## Point defects in crystals that contain rubidium: distance to the site's neighbours and change in volume per atom

Shown below are 14 point defects in crystals that contain rubidium with their distance to the site's neighbours and change in volume per atom. All values were calculated with PET-OMat-S using UPET.

| crystal | crystal structure | defect | mean distance to neighbours (Å) | change in volume (%) |
|---|---|---|---|---|
| RbMgBO3 | P6_3/mmc | Ge-doped, cell of 36 atoms | 1.81 | 6.4 |
| Rb2PbO3 | Cmc2_1 | Al-doped, cell of 36 atoms | 1.90 | −2.8 |
| RbTaO3 | C2/m | 4.17% N | 2.01 | 0.5 |
| Rb2TiCu2S4 | P4_2/mcm | 6.25% P | 2.31 | 0.4 |
| Rb2MgF4 | I4/mmm | Na-doped, cell of 35 atoms | 2.31 | 4.0 |
| RbVCl3 | P6_3/mmc | 16.7% S | 2.33 | −1.9 |
| Rb2PtS2 | Immm | 14.3% Au | 2.53 | 1.0 |
| RbLiSe | P4/nmm | Cd-doped, cell of 24 atoms | 2.77 | 3.4 |
| RbCa2AsSe | I-4m2 | Br-doped, cell of 25 atoms | 2.90 | 0.8 |
| Rb2Sn2O3 | R-3m | Na-doped, cell of 28 atoms | 2.93 | −0.9 |
| RbCOF3 | P2_1/c | 12.5% Ca | 3.05 | −2.7 |
| RbIn6Ag4 | P-6m2 | 25% Hg | 3.07 | 3.4 |
| RbBr | rock salt | 6.25% S | 3.34 | −0.1 |
| Rb2ZnNiCl6 | P-3m1 | K-doped, cell of 30 atoms | 3.63 | −0.7 |

There is no obvious connection here between the change in volume per atom and the distance to the site's neighbours. The largest distance to the site's neighbours in the table belongs to K-doped Rb2ZnNiCl6 (3.63 Å), the smallest to Ge-doped RbMgBO3 (1.81 Å).